**Calculated mean nearest-neighbour distance, surface energy and work function for films with (10-10) faces that contain nitrogen**

Below are mean nearest-neighbour distance, surface energy and work function of 11 films with (10-10) faces that contain nitrogen. All values come from PBEsol calculations run in Quantum ESPRESSO 7.5.

```
crystal	crystal structure	film	mean nearest-neighbour distance (Å)	surface energy (J/m²)	work function (eV)
WN(10-10)	wurtzite	5.0 Å	1.91	1.403	5.01
Ta2WN3(10-10)	P-62m	8.9 Å	2.01	2.769	4.67
TaMoN2(10-10)	P-3m1	7.5 Å	2.12	2.369	4.47
ZrV2N3(10-10)	P-3m1	7.8 Å	1.96	2.157	4.39
Zr2AlN(10-10)	P6_3/mmc	11.2 Å	2.37	2.402	3.88
Ti3CN2(10-10)	P-3m1	10.4 Å	2.00	3.376	3.86
HfWN2(10-10)	P-3m1	5.0 Å	2.09	0.930	3.80
NbN(10-10)	NiAs type	10.2 Å	2.15	2.587	3.78
Ti2InN3(10-10)	P-3m1	8.0 Å	1.93	1.665	3.75
HfTiN2(10-10)	P-3m1	3.6 Å	2.03	2.979	3.45
TiN(10-10)	NiAs type	10.1 Å	2.06	2.498	3.26
```

The surface energy spans 0.930 J/m² (HfWN2(10-10)) to 3.376 J/m² (Ti3CN2(10-10)). Across these entries the work function and the surface energy vary without a clear pattern between them. Averaged over the 3 crystals that contain tungsten, the surface energy is 1.701 J/m², against 2.504 J/m² for the remaining ones.